This screening covered 9 tin-doped crystals. Their substitution energy, change in volume per atom and distance to the site's neighbours were computed with PET-OMAD-S in UPET and are collected in the table.

| crystal | crystal structure | defect | substitution energy (eV) | change in volume (%) | mean distance to neighbours (Å) |
|---|---|---|---|---|---|
| Al3In4Sb7 | Cm | Sn-doped, cell of 42 atoms | 0.720 | 0.1 | 2.7529 |
| Ga2In3 | I4/mmm | Sn-doped, cell of 25 atoms | 0.037 | 0.2 | 3.3102 |
| Mg16ScAl12 | I-43m | Sn-doped, cell of 29 atoms | −0.068 | 0.7 | 3.2645 |
| Mo | bcc | Sn-doped, cell of 32 atoms | 0.621 | 0.8 | 2.7832 |
| AlGa2In3As6 | P3m1 | Sn-doped, cell of 36 atoms | 1.533 | 1.5 | 2.6535 |
| AlGa3SbAs3 | P3m1 | Sn-doped, cell of 32 atoms | 0.694 | 1.6 | 2.6284 |
| TiPdGe | P-62m | Sn-doped, cell of 27 atoms | 0.797 | 2.1 | 2.6872 |
| Ti8Si7Ge | C2/m | Sn-doped, cell of 32 atoms | 1.050 | 2.4 | 2.8329 |
| B | R-3m | Sn-doped, cell of 48 atoms | 6.056 | 5.3 | 2.1365 |

At the two ends of the change in volume per atom range stand Sn-doped B, at the top with 5.3 %, and Sn-doped Al3In4Sb7, at the bottom with 0.1 %. Where the substitution energy is higher, the change in volume per atom is usually larger too. Compare Sn-doped Al3In4Sb7 and Sn-doped Mg16ScAl12. The substitution energy of Sn-doped Al3In4Sb7 (0.720 eV) is higher than that of Sn-doped Mg16ScAl12 (−0.068 eV), but the change in volume per atom of Sn-doped Al3In4Sb7 (0.1 %) is smaller than that of Sn-doped Mg16ScAl12 (0.7 %). If we split the table into crystals that contain indium and those that do not, the 3 in the first group have a mean change in volume per atom of 0.6 % and the rest a mean of 2.1 %. The defects are neutral, and their energies are for atoms exchanged with the pure elements.